Bulk modulus, shear modulus and elastic constant C44 of crystals that contain platinum

We start with a table of 13 crystals that contain platinum. Its columns show the bulk modulus, shear modulus and elastic constant C44, each calculated with MACE at the MACE-MPA-0 level.

| crystal | bulk modulus (GPa) | shear modulus (GPa) | C44 (GPa) |
|---|---|---|---|
| Li6PtPb2 (P-62m) | 30 | 13.46 | 7.3 |
| CoPtSn4 (P4/mmm) | 87 | 30.26 | 23.7 |
| DyPtBi (half-Heusler) | 93 | 35.78 | 31.8 |
| CaZnPt3O8 (R3m) | 120 | 32.01 | 13.5 |
| CoPt2RuSi8 (P4mm) | 148 | 15.28 | 15.1 |
| Sc2PtIr (P4/mmm) | 152 | 47.70 | 71.6 |
| NiPtSiGe (P4mm) | 154 | 50.85 | 47.2 |
| LiPt3 (Cu3Au type) | 172 | 77.89 | 101.5 |
| Co2PtSi6 (P-3m1) | 173 | 48.85 | 47.9 |
| CoNi4Pd8Pt3 (R3m) | 184 | 63.14 | 51.0 |
| Pt6PbSb (P4/mmm) | 186 | 24.68 | 26.5 |
| CoNi6Pt (P4/mmm) | 222 | 100.11 | 130.7 |
| TaAlPt2 (P4/mmm) | 229 | 83.30 | 123.8 |

The elastic constant C44 and the bulk modulus tend to rise together in this table, although not without exception. Compared with Pt6PbSb, Sc2PtIr has the higher elastic constant C44 (71.6 GPa against 26.5 GPa), yet its bulk modulus of 152 GPa is lower than the 186 GPa of Pt6PbSb. Of the crystals in the table, TaAlPt2 has the highest bulk modulus, at 229 GPa, and Li6PtPb2 has the lowest, at 30 GPa.